r2SCAN calculations in VASP 6.6.1 gave the band gap, density and effective hole mass listed here for 8 crystals of space group Cm that contain sulfur.

| crystal | band gap (eV) | density (g/cm³) | hole mass (mₑ) |
|---|---|---|---|
| Mg2SeS | 3.6 | 2.725 | 0.777 |
| Mg5Zn3Se4S4 | 2.5 | 3.426 | 0.588 |
| MgZn2CdSeS3 | 2.3 | 4.090 | 0.481 |
| Si2Sn2SO7 | 1.5 | 4.746 | 1.117 |
| Zn4Te3S | 1.1 | 5.361 | 0.289 |
| Ga2Se2S | 1.0 | 4.548 | 0.818 |
| SnPb5Se3S3 | 0.5 | 7.399 | 0.160 |
| TiCu4GeS6 | 0.3 | 4.266 | 0.895 |

In most pairs of crystals, the one with the larger band gap had the lower density. Against this tendency, Zn4Te3S had a larger band gap than TiCu4GeS6 (1.1 eV and 0.3 eV) but a higher density (5.361 g/cm³ and 4.266 g/cm³).